Data on crystals that contain aluminium: density of states near the Fermi level, net spin moment per atom, formation energy and degree of spin polarisation near the Fermi level

Listed here are 8 crystals that contain aluminium together with their density of states near the Fermi level, net spin moment per atom, formation energy and degree of spin polarisation near the Fermi level, which were computed with PBEsol using VASP.

| crystal | structure | DOS within 0.2 eV of the Fermi level (states/eV per atom) | net moment per atom (μB) | formation energy (eV/atom) | degree of spin polarisation (%) |
|---|---|---|---|---|---|
| AlFe6Si | R-3m | 0.9 | 1.310 | −0.298 | 6 |
| AlGaFe4B4 | Cmmm | 0.5 | 0.488 | −0.388 | 11 |
| AlInCo6N2 | P4/mmm | 0.8 | 0.434 | −0.271 | 19 |
| Mn2Al3Co | P4/mmm | 0.5 | 0.751 | −0.372 | 28 |
| AlCoAg | P3m1 | 0.8 | 0.304 | 0.056 | 41 |
| AlCo2Ag | P4/mmm | 1.2 | 0.513 | 0.040 | 78 |
| AlCo6Cu | P4/mmm | 1.4 | 1.124 | −0.014 | 79 |
| AlFeBi2O6 | Fm-3m | 0.4 | 0.101 | −1.628 | 97 |

The formation energy and the density of states near the Fermi level tend to rise together: where the formation energy is higher, the density of states near the Fermi level is mostly higher too. The tendency does not hold for every pair. AlCoAg has the higher formation energy (0.056 eV/atom against −0.014 eV/atom for AlCo6Cu), yet its density of states near the Fermi level of 0.8 states/eV per atom is lower than that of AlCo6Cu, at 1.4 states/eV per atom.

Calculations of this kind do not show whether all of these crystals can actually be made, and some of them exist only on paper.